Calculated with PBEsol in ABINIT 10.8.3, the volume per atom, density and density of states near the Fermi level of 11 crystals of three elements are summarized in the following table. Unlike the other columns, the mean atomic mass is obtained from the formula rather than from the calculations.

```
crystal	volume per atom (Å³)	mean atomic mass (u)	density (g/cm³)	DOS within 0.2 eV of the Fermi level (states/eV per atom)
TiW3N4 (P-6m2)	9.8	82	13.820	0.39
ZrTi3N4 (P4/mmm)	10.0	36	6.017	0.41
CeGaO3 (cubic perovskite)	11.4	52	7.486	1.80
AlMoB (Cmcm)	11.5	45	6.438	0.23
Hf4C3N (Pm-3m)	12.0	96	13.183	0.18
TaSiC2 (P6_3mc)	12.1	58	7.964	0.36
Mo2SiC (P-6m2)	12.3	58	7.835	0.39
Ti2VSi3 (Amm2)	13.7	38	4.671	0.66
Hf3AlC (Pm-3m)	17.3	115	11.021	0.48
Cu2GeS3 (Imm2)	17.9	49	4.568	0.10
LuZrHf2 (Pmm2)	22.9	156	11.293	0.78
```

At 13.820 g/cm³, the density of TiW3N4 is the highest in the table. That of Cu2GeS3, 4.568 g/cm³, is the lowest. With few exceptions, the density is higher where the mean atomic mass is higher. Exceptions do occur. Hf3AlC has a higher mean atomic mass than TiW3N4 (115 u against 82 u), yet its density is lower (11.021 g/cm³ against 13.820 g/cm³). A larger volume per atom (17.3 Å³ against 9.8 Å³) makes Hf3AlC the less dense of the two, although its atoms are heavier than those of TiW3N4. This follows from density being the mean atomic mass over the volume per atom. Of the crystals in the table, 3 contain hafnium. Their mean density is 11.832 g/cm³, whereas that of the others is 7.350 g/cm³.